### The density, transverse speed of sound and longitudinal speed of sound of crystals that contain zirconium

The table below lists the density, transverse speed of sound and longitudinal speed of sound of 9 crystals that contain zirconium, as calculated with PET-OMat-S in UPET.

```
crystal	density (g/cm³)	transverse speed of sound (km/s)	longitudinal speed of sound (km/s)
ZrIr3 (Cu3Au type)	17.63	3.0	5.15
ZrWC2 (P4/mmm)	10.74	4.0	6.82
Zr3Hf2CN4 (I4mm)	9.56	3.9	6.69
ZrRu (CsCl type)	9.13	3.0	5.62
Zr3HfN4 (P-6m2)	8.76	4.0	6.93
ZrCo6SiGe5 (P6mm)	8.17	3.5	6.10
Zr7HfC3N5 (Cm)	7.71	4.5	7.54
ZrHfSi3Ge (Cm)	6.93	3.3	5.58
Sc2ZrN3 (P-3m1)	5.27	5.4	8.87
```

By and large, transverse speed of sound and longitudinal speed of sound rise together in this table, with a higher transverse speed of sound usually meaning a higher longitudinal speed of sound. Not every pair fits, however. For ZrHfSi3Ge and ZrRu the transverse speed of sound is 3.3 km/s and 3.0 km/s, and the longitudinal speed of sound is 5.58 km/s and 5.62 km/s, so the higher transverse speed of sound here goes with the lower longitudinal speed of sound.